For 10 crystals with the rutile structure, the density, lattice parameter c and volume per atom were calculated with PET-MAD-S 1.6. The calculations were run in UPET, and the results are collected in the table.

```json
[
  {"crystal": "CuH2", "density (g/cm³)": 5.145, "c (Å)": 2.48, "volume per atom (Å³)": 7.1},
  {"crystal": "OsO2", "density (g/cm³)": 11.572, "c (Å)": 3.17, "volume per atom (Å³)": 10.6},
  {"crystal": "MgF2", "density (g/cm³)": 3.193, "c (Å)": 3.04, "volume per atom (Å³)": 10.8},
  {"crystal": "ZnF2", "density (g/cm³)": 4.964, "c (Å)": 3.13, "volume per atom (Å³)": 11.5},
  {"crystal": "TaO2", "density (g/cm³)": 10.098, "c (Å)": 2.86, "volume per atom (Å³)": 11.7},
  {"crystal": "Ti2N", "density (g/cm³)": 4.942, "c (Å)": 3.03, "volume per atom (Å³)": 12.3},
  {"crystal": "RuSe2", "density (g/cm³)": 7.052, "c (Å)": 3.82, "volume per atom (Å³)": 20.3},
  {"crystal": "MgCl2", "density (g/cm³)": 2.413, "c (Å)": 3.71, "volume per atom (Å³)": 21.8},
  {"crystal": "CaCl2", "density (g/cm³)": 2.149, "c (Å)": 4.18, "volume per atom (Å³)": 28.6},
  {"crystal": "PbCl2", "density (g/cm³)": 4.566, "c (Å)": 4.42, "volume per atom (Å³)": 33.7}
]
```

In general, the lattice parameter c is larger where the volume per atom is larger. This does not hold for every pair. TaO2 has a larger volume per atom than OsO2 (11.7 Å³ against 10.6 Å³), but a smaller lattice parameter c (2.86 Å against 3.17 Å).